The minimum direct gap, ionisation energy and electron affinity reported here for 14 films with (110) faces are calculated values. I obtained them with LDA, as implemented in SIESTA 5.4.2, and list them in the table.

```
crystal       crystal structure                     film  minimum direct gap (eV)  ionisation energy (eV)  electron affinity (eV)
InCuSe2(110)              I-42d                    6.1 Å                     1.00                     5.5                    4.73
HgSe(110)           zinc blende                   13.0 Å                     0.44                     5.4                    4.97
InAlN2(110)               I-42d                    8.2 Å                     1.13                     5.4                    4.35
SiC(110)            zinc blende          9.2 Å, H-capped                     1.98                     5.3                    3.29
GaAs(110)           zinc blende                    6.0 Å                     0.85                     5.1                    4.97
CsK2I3(110)                   –   10 Å, K at the surface                     2.82                     5.1                    2.27
In2SbAs(110)                  –   9 Å, As at the surface                     0.66                     5.0                    4.33
Si(110)                 diamond          7.7 Å, H-capped                     1.12                     4.9                    3.75
CsI(110)                      –  10 Å, Cs at the surface                     3.40                     4.8                    1.41
CuBr(110)           zinc blende                    4.0 Å                     1.98                     4.8                    2.83
SnC(110)            zinc blende          8.9 Å, H-capped                     1.99                     4.6                    2.82
GaSb(110)           zinc blende                   17.1 Å                     0.58                     4.5                    4.10
Pb2SeS(110)              P4/mmm                    6.0 Å                     1.39                     4.5                    3.15
CaTe(110)             rock salt                    6.7 Å                     0.85                     3.8                    2.91
```

I find a mean electron affinity of 4.47 eV for the 3 crystals that contain indium, and of 3.32 eV for the rest. As a rule, though not without exception, a crystal with a larger electron affinity has a smaller minimum direct gap here. I find a departure from this tendency in InAlN2(110) and CaTe(110). The electron affinity is 4.35 eV for InAlN2(110) and 2.91 eV for CaTe(110), so it is larger for InAlN2(110), yet the minimum direct gap of InAlN2(110), 1.13 eV, is larger than the 0.85 eV of CaTe(110). I also find the opposite behaviour for InCuSe2(110) and GaSb(110), where the larger electron affinity belongs to InCuSe2(110) (4.73 eV, compared with 4.10 eV for GaSb(110)) but the minimum direct gap of InCuSe2(110), 1.00 eV, is larger than the 0.58 eV obtained for GaSb(110).